### Computed Fermi velocity and density of states near the Fermi level for a set of crystals of three elements

The table below lists the Fermi velocity and density of states near the Fermi level of 7 crystals of three elements, all calculated with revPBE in SIESTA. Keep in mind that a different method, LDA, was used to relax the crystal structures before these calculations were done.

| crystal | structure | mean Fermi velocity (×10⁵ m/s) | DOS within 0.2 eV of the Fermi level (states/eV per atom) |
|---|---|---|---|
| Ru2SbS | Pmm2 | 3.631 | 0.534 |
| Ru2AsS | Pmm2 | 3.594 | 0.509 |
| Ru2SN | Pmm2 | 3.420 | 0.571 |
| NiSiAs | half-Heusler | 6.288 | 0.521 |
| Ti2InAg | P4mm | 2.594 | 0.984 |
| TaAl2Ni | I-4m2 | 3.214 | 0.751 |
| Ru2PS | Pmm2 | 3.294 | 0.576 |

A higher density of states near the Fermi level and a lower Fermi velocity tend to go together in these crystals, even if not every crystal fits the pattern. One exception is worth pointing out: Ru2SbS has a higher density of states near the Fermi level than Ru2AsS (0.534 states/eV per atom against 0.509 states/eV per atom), but its Fermi velocity is higher, 3.631 ×10⁵ m/s compared with 3.594 ×10⁵ m/s. NiSiAs stands out with the highest Fermi velocity in the table (6.288 ×10⁵ m/s), while the lowest Fermi velocity belongs to Ti2InAg (2.594 ×10⁵ m/s).